The table below lists the density of states near the Fermi level and work function of 8 films that contain platinum, calculated with PBEsol in VASP. The relaxation of the structures was done separately, with PBE, before these calculations.

| crystal | crystal structure | film | DOS within 0.2 eV of the Fermi level (states/eV per atom) | work function (eV) |
|---|---|---|---|---|
| Pd2Pt(001) | I4/mmm | 17.8 Å | 2.1 | 5.178 |
| PdPtSi(110) | half-Heusler | 6.1 Å | 0.2 | 4.963 |
| AlPt(110) | P4/mmm | 13.7 Å | 0.3 | 4.920 |
| Pt2SiGe(100) | Pmma | 9.9 Å | 0.2 | 4.868 |
| CoPtSi2(010) | – | 7 Å, Co at the surface | 0.6 | 4.787 |
| NiPtSi2(010) | Pmc2_1 | 17.6 Å | 0.4 | 4.786 |
| YPt2Si2(100) | P4/nmm | 4.2 Å | 0.6 | 4.399 |
| Al6CuPt2(10-10) | P-3m1 | 14.3 Å | 0.4 | 4.359 |

In this table, the work function and the density of states near the Fermi level are not related in any clear way. Of all the crystals here, Pd2Pt(001) has the largest work function (5.178 eV), while Al6CuPt2(10-10) has the smallest (4.359 eV).